We calculated the band gaps of 11 crystals that contain phosphorus. The method was HSE06, and the program was VASP. Structural relaxation was done separately, using r2SCAN. The mean atomic mass in the table comes from the formula alone. No calculation was needed for it.

\begin{tabular}{lrr}
\hline
crystal & mean atomic mass (u) & band gap (eV) \\
\hline
Cu3PSe4 (P-43m) & 67.2 & 0.000 \\
Ta2AsP (Cm) & 116.9 & 0.000 \\
In3SbAsP (Pm) & 95.4 & 0.164 \\
In3SbAsP (Imm2) & 95.4 & 0.433 \\
Al4In2P5N (Cm) & 42.2 & 0.659 \\
Cd2Sn2AsP3 (C2) & 78.8 & 0.940 \\
Mg3AsP (Cmme) & 35.8 & 1.166 \\
GaInP2 (P3m1) & 61.6 & 1.450 \\
Al3AsP2 (P-4m2) & 36.3 & 2.034 \\
AlGaAsP (I2\_12\_12\_1) & 50.7 & 2.177 \\
Al3Ga3AsP5 (Cm) & 43.3 & 2.245 \\
\hline
\end{tabular}

Crystals with a larger band gap tend to have a lower mean atomic mass. The trend is not strict. GaInP2 and Al4In2P5N run against this trend. GaInP2 has the larger band gap (1.450 eV against 0.659 eV). Yet its mean atomic mass is higher, at 61.6 u against 42.2 u. AlGaAsP and Mg3AsP likewise depart from the tendency. Of the two, AlGaAsP has the larger band gap (2.177 eV against 1.166 eV). Its mean atomic mass (50.7 u) is still higher than that of Mg3AsP (35.8 u).